Band gap and effective electron mass of crystals that contain silicon, calculated values

Here are the calculated band gap and effective electron mass for 14 crystals that contain silicon, obtained with optB86b-vdW in VASP. The structures used here were relaxed beforehand with PBEsol.

```
crystal       structure  band gap (eV)  electron mass (mₑ)
Si7Ge3             Imm2           0.42                0.25
ZnHgSiSe2S2         P-4           1.13                0.18
SiSn3O8            Pmm2           1.36                0.23
SiGeSeS3             P1           1.91                0.71
HfSi2GeO8            Pm           2.01                0.60
Mg4SiGeSn2N8         P1           2.11                0.24
Mg2SiSnN4            Pc           2.29                0.27
Ge2SiN4              Cc           2.50                0.30
HfSi4GeN8            Pm           2.91                0.95
SnSiO4             P2_1           3.11                0.57
Si3SnO8             R3m           3.17                0.73
Si4GeSnO12         C222           3.62                0.80
Li4SiGeO6            Cm           4.28                0.58
Ba2SiGeF12         C2/m           6.16                0.95
```

Crystals with a larger band gap mostly have a larger effective electron mass as well, though not without exceptions. Compare Ge2SiN4 with SiGeSeS3: band gap 2.50 eV against 1.91 eV, effective electron mass 0.30 mₑ against 0.71 mₑ. The band gap of Ge2SiN4 is larger, and still its effective electron mass is smaller.

Some of these crystals exist only on paper, and calculations like these do not tell whether all of them can be made.